For 12 point defects in crystals that contain oxygen we calculated the maximum atomic spin moment and maximum gap near the Fermi level with PBE+D4 in CP2K, and the table collects those values. Before these calculations, the crystal structures had already been relaxed with PBE.

```
crystal	crystal structure	defect	max. spin moment of an atom (μB)	max. gap near the Fermi level (eV)
Al3GaO6	R3	Ga vacancy, cell of 39 atoms	0.552	4.14
RbLaO2	R-3m	Rb vacancy, cell of 27 atoms	0.105	3.64
SiO2	I4_1/amd	12.5% N	0.904	3.62
Mg2SiO4	spinel	Ag-doped, cell of 56 atoms	0.336	3.22
MgAl2O4	R3m	N-doped, cell of 28 atoms	0.792	3.13
Mg5Zn2O7	C2/m	Mg vacancy (site 3 of 3), cell of 41 atoms	0.236	2.86
Al2GaInO6	R3	Al vacancy (site 2 of 2), cell of 39 atoms	0.374	2.61
Mg2ZnO3	P-3m1	N-doped, cell of 24 atoms	0.639	2.08
LaHO	P4/nmm	6.25% N	0.726	1.73
NaInO2	R-3m	Na vacancy, +2.4% biaxial strain in the (0001) plane, cell of 27 atoms	0.143	1.67
LaCuO2	R-3m	Cu interstitial, −1.5% biaxial strain in the (0001) plane, cell of 29 atoms	0.259	1.41
AlCuO2	P6_3/mmc	F interstitial, cell of 33 atoms	0.248	0.51
```

For maximum atomic spin moment, the two ends are SiO2 with 12.5% N at 0.904 μB and the Rb vacancy in RbLaO2 at 0.105 μB. For maximum atomic spin moment and maximum gap near the Fermi level, there's no clear pattern across the table.